**Calculated elastic constant C11, elastic constant C33 and shear modulus of crystals that contain selenium**

We calculate the elastic constant C11, elastic constant C33 and shear modulus of 9 crystals that contain selenium with PET-MAD-S 1.6 in UPET 0.3.1, and the table below gives the results.

```
crystal      structure  C11 (GPa)  C33 (GPa)  shear modulus (GPa)
CoCuSeO            R3m        166        370                37.73
YNbSeN2          P-6m2        221        245                50.25
BeCd3SeS3         P3m1         68        128                12.77
Cd3Hg2SeS4         R3m         76         84                13.67
ZnCdSe2          P-4m2         87         75                21.39
MgSe          wurtzite         73         73                17.20
Cd3HgTe3Se         R3m         61         67                12.43
Mg2Cd2Te3Se        R3m         59         65                13.13
Hg4Te3Se         P-4m2         60         48                10.94
```

Of all entries, CoCuSeO shows the highest elastic constant C33 (370 GPa) and Hg4Te3Se the lowest elastic constant C33 (48 GPa). As a tendency, the table pairs a higher elastic constant C11 with a higher elastic constant C33. ZnCdSe2 and BeCd3SeS3 go against this tendency. The elastic constant C11 of ZnCdSe2 is higher (87 GPa against 68 GPa), yet its elastic constant C33 is lower (75 GPa against 128 GPa).

Whether all of these crystals can be made lies outside what such calculations show, and some are known only on paper.